### Crystals of space group P2_13 that contain silicon: lattice parameter a and density

The table below lists the lattice parameter a and density of 9 crystals of space group P2_13 that contain silicon, calculated with PET-OMAD-S in UPET 0.3.1. The mean atomic mass is listed for reference and follows from the formula, not from any calculation.

| crystal | mean atomic mass (u) | a (Å) | density (g/cm³) |
|---|---|---|---|
| FeSi | 42.0 | 4.40 | 6.54 |
| NiSi | 43.4 | 4.47 | 6.45 |
| CrSi | 40.0 | 4.55 | 5.66 |
| RuSi | 64.6 | 4.69 | 8.33 |
| TcSi | 62.5 | 4.73 | 7.92 |
| ReSi | 107.1 | 4.76 | 13.20 |
| PdSi | 67.3 | 4.81 | 8.03 |
| PtSi | 111.6 | 4.89 | 12.67 |
| BaPtSi | 120.2 | 6.63 | 8.23 |

As a rule, the lattice parameter a tends to be larger where the mean atomic mass is higher. An example that does not fit is FeSi, whose mean atomic mass (42.0 u) is higher than that of CrSi (40.0 u), although its lattice parameter a (4.40 Å) is smaller than that of CrSi (4.55 Å). The lattice parameter a ranges from 4.40 Å for FeSi to 6.63 Å for BaPtSi. The series NiSi 4.47 Å, PdSi 4.81 Å, PtSi 4.89 Å replaces one element by the next heavier member of its group, and the lattice parameter a grows each time.